### Minimum optical phonon frequency and mean nearest-neighbour distance for crystals that contain platinum: calculated values

Here we have 10 crystals that contain platinum. Their minimum optical phonon frequency and mean nearest-neighbour distance were computed with vdW-DF-cx, using SIESTA.

```
crystal                min. optical phonon at Γ (cm⁻¹)  mean nearest-neighbour distance (Å)
Ga2Pt (antifluorite)                            159.84                                2.590
NaPt2 (cubic Laves)                              75.19                                2.811
Cu3Pt (Cu3Au type)                              140.76                                2.602
PtS2 (CdI2 type)                                290.34                                2.404
HfPtSi (half-Heusler)                           185.85                                2.626
Ni3Pt (Cu3Au type)                              174.86                                2.554
PtRu (P4/nmm)                                    85.22                                2.652
AgPt (P4/nmm)                                    78.35                                2.779
PtTe2 (CdI2 type)                               100.30                                2.732
PtSe2 (CdI2 type)                               168.68                                2.546
```

Looking at the minimum optical phonon frequency, PtS2 sits at the top with 290.34 cm⁻¹, while NaPt2 is at the bottom with 75.19 cm⁻¹. There is a clear tendency in the table for a higher minimum optical phonon frequency to come with a smaller mean nearest-neighbour distance.

The tendency does not hold for HfPtSi and Ga2Pt. The minimum optical phonon frequency is 185.85 cm⁻¹ for HfPtSi and 159.84 cm⁻¹ for Ga2Pt, while the mean nearest-neighbour distance is 2.626 Å and 2.590 Å respectively, so the mean nearest-neighbour distance of HfPtSi is larger. Look at PtS2 290.34 cm⁻¹, PtSe2 168.68 cm⁻¹, PtTe2 100.30 cm⁻¹: a single element moves down its group, and the minimum optical phonon frequency goes down every time.